### Calculated ionisation energy, electron affinity and minimum direct gap for films with (100) faces that contain oxygen

Each of the 8 films with (100) faces that contain oxygen in this table has its ionisation energy, electron affinity and minimum direct gap given, calculated with optB88-vdW in SIESTA. Structure relaxation was done separately, with PBEsol.

```
crystal         crystal structure    film  ionisation energy (eV)  electron affinity (eV)  minimum direct gap (eV)
GeSnO4(100)               P-42_1m   9.2 Å                   8.119                   6.603                     1.52
Ga2O3(100)                   C2/m  11.9 Å                   7.277                   5.122                     2.17
Hf2N2O(100)                  C2/m   4.4 Å                   4.839                   3.299                     2.05
LaNbSi2O8(100)              I-4m2   6.9 Å                   7.325                   4.801                     2.58
BaZnSO(100)                  Cmcm   9.8 Å                   4.303                   2.046                     2.26
SrZrO3(100)                  Pnma   5.8 Å                   4.960                   1.405                     3.63
Sr2ZrHfO6(100)               I4/m   8.6 Å                   5.867                   2.124                     3.77
HfGeO4(100)                  Cmmm   6.5 Å                   8.154                   6.512                     1.64
```

The minimum direct gap ranges from 1.52 eV for GeSnO4(100) up to 3.77 eV for Sr2ZrHfO6(100). Crystals with a larger minimum direct gap mostly have a smaller electron affinity. Compare Ga2O3(100) and Hf2N2O(100). The minimum direct gap of Ga2O3(100) is larger, 2.17 eV against 2.05 eV, but its electron affinity is larger: 5.122 eV against 3.299 eV.